# Table of mean nearest-neighbour distance and formation energy for crystals of space group Fmm2

In this experiment 9 crystals of space group Fmm2 were calculated with r2SCAN in VASP 6.6.1, and their mean nearest-neighbour distance and formation energy are set out below. Unlike the other quantities, the mean atomic mass requires no calculation beyond the formula.

<table>
<tr><th>crystal</th><th>mean atomic mass (u)</th><th>mean nearest-neighbour distance (Å)</th><th>formation energy (eV/atom)</th></tr>
<tr><td>Na4P3C4N</td><td>21</td><td>1.827</td><td>0.31</td></tr>
<tr><td>Mg2Ge2SeC2S</td><td>41</td><td>2.124</td><td>−0.10</td></tr>
<tr><td>ZnAg2GeSe2S2</td><td>72</td><td>2.368</td><td>−0.41</td></tr>
<tr><td>Cs2PtI3F3</td><td>100</td><td>2.503</td><td>−1.67</td></tr>
<tr><td>Mg2Zn2Te3Se</td><td>80</td><td>2.583</td><td>−0.87</td></tr>
<tr><td>Mg2Cd2Te3Se</td><td>92</td><td>2.690</td><td>−0.88</td></tr>
<tr><td>Mg2Hg2Te3Se</td><td>114</td><td>2.698</td><td>−0.67</td></tr>
<tr><td>Tl4Se3S</td><td>136</td><td>2.843</td><td>−0.36</td></tr>
<tr><td>Sr3Ca5In2Bi2</td><td>93</td><td>3.274</td><td>−0.64</td></tr>
</table>

On the whole, the mean atomic mass is higher where the mean nearest-neighbour distance is larger. A departure from this is found for Mg2Cd2Te3Se and Cs2PtI3F3. Although the mean nearest-neighbour distance of Mg2Cd2Te3Se is larger (2.690 Å versus 2.503 Å), its mean atomic mass is lower (92 u versus 100 u). Each step down the group gives a higher value of mean nearest-neighbour distance: Mg2Zn2Te3Se 2.583 Å, Mg2Cd2Te3Se 2.690 Å, Mg2Hg2Te3Se 2.698 Å.